## Numerical experiment: minimum optical phonon frequency and lattice parameter a of crystals with the rutile structure

The following table gives the minimum optical phonon frequency and lattice parameter a of 9 crystals with the rutile structure. The values are results of PBE calculations carried out in GPAW.

| crystal | min. optical phonon at Γ (cm⁻¹) | a (Å) |
|---|---|---|
| WO2 | 143 | 4.99 |
| ZrO2 | 116 | 4.89 |
| VF2 | 73 | 4.84 |
| FeF2 | 72 | 4.73 |
| IrO2 | 172 | 4.52 |
| RuO2 | 182 | 4.52 |
| OsO2 | 152 | 4.50 |
| GeO2 | 147 | 4.49 |
| SiO2 | 217 | 4.25 |

No crystal in the table exceeds WO2 in lattice parameter a (4.99 Å), and none falls below SiO2 (4.25 Å). The lattice parameter a and the minimum optical phonon frequency broadly run against each other: crystals whose lattice parameter a is larger mostly have a lower minimum optical phonon frequency. An exception is WO2: its lattice parameter a is larger than that of FeF2 (4.99 Å against 4.73 Å), yet its minimum optical phonon frequency is higher (143 cm⁻¹ against 72 cm⁻¹).